### Table of electron affinity, band gap and ionisation energy for films with (11-20) faces

Calculated electron affinity, band gap and ionisation energy of 9 films with (11-20) faces. Method optB88-vdW, program SIESTA 5.4.2. Geometries come from a relaxation with PBE.

```
crystal          crystal structure             film  electron affinity (eV)  band gap (eV)  ionisation energy (eV)
SrZn2As2(11-20)              P-3m1            4.3 Å                     2.7          1.559                    4.29
Ga2SbAs(11-20)                 R3m            8.5 Å                     4.0          0.785                    4.80
Si5Ge(11-20)                  P3m1  5.9 Å, H-capped                     3.4          1.600                    5.04
AlCuO2(11-20)             P6_3/mmc            7.2 Å                     3.5          1.610                    5.10
Al5Sb2P3(11-20)                R3m            8.2 Å                     4.2          0.961                    5.14
Cd2TeSe(11-20)                 R3m            9.1 Å                     4.2          1.382                    5.58
Al2Ga3P5(11-20)                R3m            5.8 Å                     5.0          0.595                    5.63
LiGaSe2(11-20)                 R3m           10.1 Å                     4.7          0.998                    5.65
ZnSiN2(11-20)                  R3m            6.1 Å                     4.4          1.486                    5.84
```

Ionisation energy is highest for ZnSiN2(11-20) (5.84 eV) and lowest for SrZn2As2(11-20) (4.29 eV). On the whole, the larger the electron affinity, the higher the ionisation energy. An exception is Al2Ga3P5(11-20): its electron affinity is larger than that of ZnSiN2(11-20) (5.0 eV against 4.4 eV), yet its ionisation energy is lower (5.63 eV against 5.84 eV).